Transverse speed of sound, density and shear modulus across crystals of space group P1

For 10 crystals of space group P1, the table gives the transverse speed of sound, density and shear modulus as calculated with MACE-MPA-0 in MACE.

| crystal | transverse speed of sound (km/s) | density (g/cm³) | shear modulus (GPa) |
|---|---|---|---|
| Cs4Na3LiSi2O8 | 1.622 | 3.94 | 10.3 |
| HfSi2SnO8 | 2.464 | 3.45 | 20.9 |
| Mg3ZnCd2O6 | 2.599 | 4.63 | 31.3 |
| Mg2Zn5CdO8 | 2.676 | 4.98 | 35.7 |
| Li4GeSn3N4O4 | 2.968 | 4.61 | 40.6 |
| Ta2SbAsO8 | 2.540 | 6.90 | 44.5 |
| Ni2PtRuSi2Ge2 | 2.547 | 8.96 | 58.1 |
| Sc2Al4GaInO12 | 4.251 | 4.17 | 75.5 |
| Ta3NbV2N3 | 2.956 | 11.34 | 99.0 |
| Zn4Si3GeN8 | 4.574 | 5.04 | 105.4 |

Where the density is higher, the shear modulus is usually higher too. Compare Mg2Zn5CdO8 and Sc2Al4GaInO12: the density of Mg2Zn5CdO8 is higher (4.98 g/cm³ against 4.17 g/cm³), but its shear modulus is lower (35.7 GPa against 75.5 GPa). A further exception: with 8.96 g/cm³ against 5.04 g/cm³, Ni2PtRuSi2Ge2 has a higher density than Zn4Si3GeN8, yet a lower shear modulus (58.1 GPa against 105.4 GPa). Ta3NbV2N3 has the highest density in the table, 11.34 g/cm³, and HfSi2SnO8 the lowest density, 3.45 g/cm³. Mg2Zn5CdO8 (4.98 g/cm³) and Zn4Si3GeN8 (5.04 g/cm³) hardly differ in density, but their shear modulus is 35.7 GPa and 105.4 GPa.